# Crystals that contain silver compared by formation energy, c-axis product of resistivity and mean free path, Drude plasma energy and density

Using PBEsol in VASP, formation energy, c-axis product of resistivity and mean free path, Drude plasma energy and density were calculated for 13 crystals that contain silver, and the table gives the results.

| crystal | structure | formation energy (eV/atom) | c-axis product of resistivity and mean free path (×10⁻¹⁶ Ω m²) | Drude plasma energy (eV) | density (g/cm³) |
|---|---|---|---|---|---|
| YAgSn | P6_3mc | -0.68 | 116.33 | 2.06 | 7.6 |
| Ag2PdH2 | I4/mmm | 0.06 | 33.09 | 5.10 | 9.8 |
| InNi3AgBi | P3m1 | 0.05 | 19.12 | 4.60 | 11.0 |
| Cu2AgAuSn2 | I4mm | -0.05 | 15.73 | 7.04 | 10.4 |
| In2Ag | P4/mmm | -0.03 | 12.40 | 7.36 | 8.4 |
| Ag2Sn | R-3m | 0.05 | 12.28 | 7.96 | 9.5 |
| Cu2AgIr | P3m1 | 0.17 | 12.02 | 6.83 | 13.1 |
| CaAg2Ge2 | I4/mmm | -0.35 | 11.44 | 5.49 | 6.7 |
| Al2CuAg | P-6m2 | -0.08 | 11.24 | 6.93 | 6.3 |
| Al2NiAg | R-3m | -0.25 | 9.41 | 6.70 | 6.5 |
| In2Cu3Ag | P3m1 | 0.19 | 9.30 | 8.01 | 9.0 |
| InAg3 | I4/mmm | -0.07 | 8.87 | 8.65 | 10.3 |
| Al3Ag | P-3m1 | -0.02 | 7.06 | 9.21 | 4.8 |

In most cases, the c-axis product of resistivity and mean free path is smaller where the Drude plasma energy is higher. Cu2AgAuSn2 runs against this: its Drude plasma energy is higher than that of CaAg2Ge2 (7.04 eV against 5.49 eV), yet its c-axis product of resistivity and mean free path, 15.73 ×10⁻¹⁶ Ω m², is larger than the 11.44 ×10⁻¹⁶ Ω m² of CaAg2Ge2.